Below are density and volume per atom of 10 crystals of space group I-4m2 that contain sulfur. All values were calculated with MACE-MPA-0 using MACE 0.3.16.

| crystal | density (g/cm³) | volume per atom (Å³) |
|---|---|---|
| Y2GeS4 | 3.761 | 23.89 |
| ZnPb2Se2S | 5.661 | 32.75 |
| Pb4TeSeS2 | 7.547 | 30.24 |
| ScGeSbS4 | 3.908 | 22.31 |
| CsCoCuS2 | 4.915 | 21.59 |
| Zn3SeS2 | 4.401 | 21.33 |
| Cd3SeS2 | 4.827 | 27.54 |
| Ge4TeSeS2 | 5.152 | 22.61 |
| Sn4TeSeS2 | 5.569 | 27.79 |
| GeBiSbS4 | 5.234 | 24.10 |

Pb4TeSeS2 has the highest density in the table, 7.547 g/cm³, and Y2GeS4 the lowest, 3.761 g/cm³. Crystals with a larger volume per atom mostly have a higher density as well.

The trend breaks for Y2GeS4 and CsCoCuS2. Although the volume per atom of Y2GeS4 is larger, at 23.89 Å³ against 21.59 Å³, its density of 3.761 g/cm³ is lower than the 4.915 g/cm³ of CsCoCuS2. Another case is Cd3SeS2 against Ge4TeSeS2. The volume per atom is 27.54 Å³ for Cd3SeS2 and 22.61 Å³ for Ge4TeSeS2, so Cd3SeS2 has the larger volume per atom. Its density, however, is lower, at 4.827 g/cm³ compared with 5.152 g/cm³ for Ge4TeSeS2. To get density, divide the mean atomic mass by the volume per atom. If the mass is in u and the volume in Å³, a factor of 1.6605 gives g/cm³.